# Calculated effective electron mass and minimum direct gap for crystals of three elements

The values in this table are effective electron mass and minimum direct gap for 11 crystals of three elements, calculated in SIESTA at the LDA level. For the structures themselves, a relaxation with rev-vdW-DF2 was done first, and these calculations start from it. The mean atomic mass is listed for reference. It is fixed by the formula rather than computed.

| crystal | structure | electron mass (mₑ) | minimum direct gap (eV) | mean atomic mass (u) |
|---|---|---|---|---|
| ZrSnF6 | P2/c | 1.335 | 4.0 | 40 |
| ScB7N8 | Cmm2 | 0.786 | 2.2 | 15 |
| WMoO6 | Pmn2_1 | 0.730 | 2.1 | 47 |
| WMoO6 | P2_1/m | 0.482 | 1.8 | 47 |
| ZnSn3O4 | P4mm | 0.530 | 1.6 | 61 |
| CrWO6 | P2_1/m | 1.116 | 1.5 | 41 |
| GaTlO2 | P4mm | 0.249 | 1.4 | 77 |
| W2Te3Se | C2/m | 0.490 | 1.0 | 138 |
| Zn3PbO4 | R3m | 0.177 | 1.0 | 58 |
| WMoTe4 | P-6m2 | 0.466 | 0.9 | 132 |
| As4Te3S3 | Cm | 0.153 | 0.5 | 78 |

At the top end of the effective electron mass column sits ZrSnF6 with 1.335 mₑ. At the bottom end sits As4Te3S3 with 0.153 mₑ. The minimum direct gap and the effective electron mass broadly move together here. A larger minimum direct gap usually means a larger effective electron mass, though not in every case. An example that does not fit is WMoO6 (Pmn2_1) against CrWO6: 2.1 eV against 1.5 eV in minimum direct gap, but 0.730 mₑ against 1.116 mₑ in effective electron mass, so the effective electron mass of WMoO6 (Pmn2_1) is smaller.